The table lists the shear modulus and volume per atom of 17 crystals of space group P3m1 that contain nitrogen, which we calculate with PET-OMat-S in UPET 0.3.1.

```
crystal,shear modulus (GPa),volume per atom (Å³)
TiWN,111.27,12.26
Nb4WCN4,192.79,11.08
Al4GaInN6,104.90,11.66
ZrNb4CrN6,95.07,10.83
GaIn2As2N,27.77,22.80
Ti8Al2C3N3,128.72,11.78
HgSnN2,33.99,16.96
HfCrWN3,95.28,10.22
AlGaIn4N6,66.13,14.42
Zr4Nb2C3N3,149.66,12.11
ZrNb4VN6,89.04,10.90
V4WCN4,219.40,9.12
W3MoN4,77.95,11.90
NbW3CN3,164.64,10.65
AlGa4B3As4N4,74.64,14.13
YInN2,37.72,17.17
Ta2CrMoN4,29.89,12.16
```

The volume per atom and the shear modulus run in opposite directions, with a larger volume per atom generally going with a lower shear modulus. Zr4Nb2C3N3 departs from this trend: its volume per atom is larger than that of ZrNb4CrN6 (12.11 Å³ against 10.83 Å³), yet its shear modulus is higher (149.66 GPa against 95.07 GPa).